### Calculated maximum atomic spin moment and maximum gap near the Fermi level of point defects in crystals that contain magnesium

For 13 point defects in crystals that contain magnesium, the maximum atomic spin moment and maximum gap near the Fermi level were calculated with SIESTA 5.4.2 at the PBE level and are given in the table. Before the calculations, the structures were relaxed using PBEsol.

```json
[
  {"crystal": "MgMn3Te4", "crystal structure": "P-4m2", "defect": "Mn vacancy (site 1 of 2), cell of 31 atoms", "max. spin moment of an atom (μB)": 4.3, "max. gap near the Fermi level (eV)": 1.021},
  {"crystal": "Mg2SiGeN4", "crystal structure": "P2_1", "defect": "Fe-doped, cell of 32 atoms", "max. spin moment of an atom (μB)": 3.0, "max. gap near the Fermi level (eV)": 0.616},
  {"crystal": "MgTa2O6", "crystal structure": "Pmn2_1", "defect": "Ta vacancy, cell of 35 atoms", "max. spin moment of an atom (μB)": 0.9, "max. gap near the Fermi level (eV)": 2.602},
  {"crystal": "Mg3GaInO6", "crystal structure": "R3m", "defect": "N-doped, cell of 33 atoms", "max. spin moment of an atom (μB)": 0.7, "max. gap near the Fermi level (eV)": 1.740},
  {"crystal": "MgGeN2", "crystal structure": "Pna2_1", "defect": "C-doped, cell of 32 atoms", "max. spin moment of an atom (μB)": 0.7, "max. gap near the Fermi level (eV)": 1.838},
  {"crystal": "MgZnAl4O8", "crystal structure": "F-43m", "defect": "12.5% N", "max. spin moment of an atom (μB)": 0.6, "max. gap near the Fermi level (eV)": 3.358},
  {"crystal": "MgS", "crystal structure": "P6_3mc", "defect": "N-doped, cell of 48 atoms", "max. spin moment of an atom (μB)": 0.5, "max. gap near the Fermi level (eV)": 3.099},
  {"crystal": "MgCdTe2", "crystal structure": "P-4m2", "defect": "Bi-doped, cell of 32 atoms", "max. spin moment of an atom (μB)": 0.4, "max. gap near the Fermi level (eV)": 1.409},
  {"crystal": "Mg3Al2O6", "crystal structure": "R3m", "defect": "Ag-doped, cell of 44 atoms", "max. spin moment of an atom (μB)": 0.3, "max. gap near the Fermi level (eV)": 2.265},
  {"crystal": "MgZn4O5", "crystal structure": "I-4", "defect": "Zn vacancy, cell of 29 atoms", "max. spin moment of an atom (μB)": 0.3, "max. gap near the Fermi level (eV)": 1.599},
  {"crystal": "MgZn3O4", "crystal structure": "Pm", "defect": "Zn vacancy (site 2 of 3), cell of 31 atoms", "max. spin moment of an atom (μB)": 0.3, "max. gap near the Fermi level (eV)": 1.708},
  {"crystal": "MgSiN2", "crystal structure": "Pna2_1", "defect": "N vacancy (site 2 of 2), cell of 31 atoms", "max. spin moment of an atom (μB)": 0.3, "max. gap near the Fermi level (eV)": 2.099},
  {"crystal": "MgSe", "crystal structure": "zinc blende", "defect": "Au-doped, cell of 54 atoms", "max. spin moment of an atom (μB)": 0.3, "max. gap near the Fermi level (eV)": 2.030}
]
```

MgZnAl4O8 with 12.5% N has the largest maximum gap near the Fermi level (3.358 eV) and Fe-doped Mg2SiGeN4 the smallest (0.616 eV). Comparing the maximum gap near the Fermi level with the maximum atomic spin moment for these crystals gives no clear relation.